## Crystals of three elements: density of states near the Fermi level, net spin moment per atom and degree of spin polarisation near the Fermi level

The table lists the density of states near the Fermi level, net spin moment per atom and degree of spin polarisation near the Fermi level of 10 crystals of three elements, calculated with WC in SIESTA 5.4.2. All crystal structures had been relaxed with another method, PBE, before these runs. Unlike the other columns, the mean atomic mass is taken from the formula.

| crystal | DOS within 0.2 eV of the Fermi level (states/eV per atom) | net moment per atom (μB) | mean atomic mass (u) | degree of spin polarisation (%) |
|---|---|---|---|---|
| LaNiO3 (R-3c) | 0.38 | 0.09 | 49 | 34.23 |
| VWO4 (Cmmm) | 0.46 | 0.35 | 50 | 56.57 |
| FeCoB2 (Pmn2_1) | 0.58 | 0.29 | 34 | 66.33 |
| CrSbN (P4/nmm) | 0.59 | 0.04 | 63 | 20.70 |
| LaMn2Si2 (I4/mmm) | 0.62 | 0.74 | 61 | 18.49 |
| Fe2NiPt (Pmmm) | 0.65 | 1.67 | 91 | 50.54 |
| MnGeSn (P4/nmm) | 0.67 | 0.96 | 82 | 30.82 |
| Mn3Fe2Ni5 (P4/mmm) | 0.95 | 2.03 | 57 | 63.97 |
| AlCoNi (P3m1) | 1.05 | 0.45 | 48 | 38.46 |
| MnCoNi6 (P4/mmm) | 1.14 | 1.14 | 58 | 65.94 |

Mn3Fe2Ni5 tops the table in net spin moment per atom with 2.03 μB, while CrSbN is at the bottom with 0.04 μB. A larger net spin moment per atom tends to go with a higher density of states near the Fermi level. Fe2NiPt and AlCoNi are an exception. With 1.67 μB against 0.45 μB, Fe2NiPt has the larger net spin moment per atom, yet its density of states near the Fermi level of 0.65 states/eV per atom is lower than the 1.05 states/eV per atom of AlCoNi. A further exception: with 0.35 μB against 0.04 μB, VWO4 has a larger net spin moment per atom than CrSbN, yet a lower density of states near the Fermi level (0.46 states/eV per atom against 0.59 states/eV per atom). Crystals that contain iron (3 in the table) average 1.33 μB in net spin moment per atom, the rest 0.54 μB.